**Minimum direct gap and density of crystals of three elements**

This table contains calculated values of minimum direct gap and density for 6 crystals of three elements. The calculations used vdW-DF-cx and were carried out in Quantum ESPRESSO.

```
crystal	structure	minimum direct gap (eV)	density (g/cm³)
LaAlO3	R-3c	3.9	6.522
PbZrO3	Amm2	2.9	7.926
BaTiO3	P4mm	2.2	6.105
ZnPtF6	R-3	2.1	6.311
CuBSe2	I-42d	1.4	5.785
In2SeS	R3m	0.6	5.149
```

The data show a tendency for a larger minimum direct gap to go with a higher density. The tendency does not hold for LaAlO3 compared with PbZrO3. Although the minimum direct gap of LaAlO3 is larger (3.9 eV against 2.9 eV), its density, 6.522 g/cm³, is lower than the 7.926 g/cm³ of PbZrO3. The highest density in the table belongs to PbZrO3 (7.926 g/cm³), the lowest to In2SeS (5.149 g/cm³).